**Computed values of maximum shift of a host atom, maximum gap near the Fermi level and defect formation energy for point defects in crystals that contain aluminium**

I used VASP 6.6.1 with LDA to calculate the maximum shift of a host atom, maximum gap near the Fermi level and defect formation energy for 7 point defects in crystals that contain aluminium. The table gives the values I obtained.

```
crystal,crystal structure,defect,max. shift of a host atom (Å),max. gap near the Fermi level (eV),defect formation energy (eV)
AlGa2In2N5,R3m,"Al-on-In antisite (site 2 of 2), cell of 40 atoms",0.139,0.9,-2.756
Al3InN4,Pm-3m,"O interstitial, cell of 33 atoms",0.678,2.2,-0.696
GaAlSb2,Cm,"Al-on-Ga antisite (site 1 of 3), cell of 36 atoms",0.023,0.3,-0.053
AlGaIn4N6,P3m1,"N vacancy (site 4 of 6), cell of 35 atoms",0.165,0.5,2.557
GaAlN2,P3m1,"H interstitial, cell of 37 atoms",0.509,2.4,3.086
Al2AsP,P3m1,"Al vacancy (next to 1 As and 3 P), cell of 31 atoms",0.382,1.2,4.796
YSc2AlN4,R3m,"Sc vacancy (site 2 of 2), cell of 31 atoms",0.137,0.5,10.333
```

Crystals with a larger maximum gap near the Fermi level mostly have a larger maximum shift of a host atom as well, though this is a tendency and not a strict rule. For the Al-on-In antisite in AlGa2In2N5 and the N vacancy in AlGaIn4N6, the relation is reversed. The maximum gap near the Fermi level of the Al-on-In antisite in AlGa2In2N5 is larger (0.9 eV against 0.5 eV), but its maximum shift of a host atom is smaller (0.139 Å against 0.165 Å). The maximum shift of a host atom ranges from 0.023 Å for the Al-on-Ga antisite in GaAlSb2 to 0.678 Å for the O interstitial in Al3InN4. The defects are neutral, and their energies are for atoms exchanged with the pure elements.